### Crystals that contain oxygen: minimum direct gaps

Using GPAW at the LDA level, we have calculated the minimum direct gaps of 14 crystals that contain oxygen, and the table below sets them side by side. The starting point for these calculations was a set of structures already relaxed with rev-vdW-DF2. The column for the mean atomic mass requires no calculation, as it is given by the formula of each crystal.

| crystal | structure | mean atomic mass (u) | minimum direct gap (eV) |
|---|---|---|---|
| GeSnO2 | P4/nmm | 55.8 | 0.749 |
| CuBiO2 | Pma2 | 76.1 | 1.087 |
| ZnSn3O4 | Cm | 60.7 | 1.202 |
| MgGeSn2O4 | Cm | 49.8 | 1.207 |
| Bi2SeO2 | R3m | 105.8 | 1.238 |
| ZnGe2SnO4 | Cm | 49.2 | 1.288 |
| ZnSnO2 | Imma | 54.0 | 1.731 |
| Sn2PbO3 | P2_1/m | 82.1 | 1.787 |
| GeSn3O4 | C2/m | 61.6 | 1.892 |
| Ca2TaBiO6 | Pmm2 | 56.6 | 1.954 |
| ZrSO | P3m1 | 46.4 | 2.020 |
| HgWSeO6 | P-42_1m | 62.2 | 2.316 |
| AlBiO3 | P4mm | 56.8 | 2.357 |
| HfSnO3 | R-3 | 69.0 | 3.170 |

Within this set of crystals, the minimum direct gap and the mean atomic mass vary without any clear connection between them. The minimum direct gap ranges from 0.749 eV for GeSnO2 up to 3.170 eV for HfSnO3.